### Computed band gaps of crystals of space group P-4m2

Here we have 10 crystals of space group P-4m2, and the table gives their band gaps as we calculate them with BLYP in SIESTA 5.4.2. The structures we start from come out of an earlier relaxation with PBEsol, not with the method used here. We don't compute the mean atomic mass. It follows directly from the chemical formula.

| crystal | mean atomic mass (u) | band gap (eV) |
|---|---|---|
| YTaO4 | 55.6 | 2.32 |
| HfTiO4 | 48.4 | 2.42 |
| Cd2Co3Ni3N2 | 60.6 | 0.00 |
| NbCo3Cu3Ru | 70.2 | 0.00 |
| LaTaO4 | 64.0 | 1.99 |
| La2MnCoSi2 | 74.6 | 0.00 |
| V2Cu3Ir3 | 108.6 | 0.00 |
| Co3Cu3Pt2 | 94.7 | 0.00 |
| HfGeO4 | 52.5 | 1.04 |
| ScTaO4 | 48.3 | 2.52 |

In the series ScTaO4 2.52 eV, YTaO4 2.32 eV, LaTaO4 1.99 eV, one element moves down its group, and the band gap drops at every step. If we compare any two crystals, the one with the larger band gap most often has the lower mean atomic mass. YTaO4 breaks this: its band gap is 2.32 eV against 1.04 eV for HfGeO4, so it has the larger band gap, yet its mean atomic mass of 55.6 u is higher than the 52.5 u of HfGeO4. BLYP tends to give band gaps that are smaller than measured.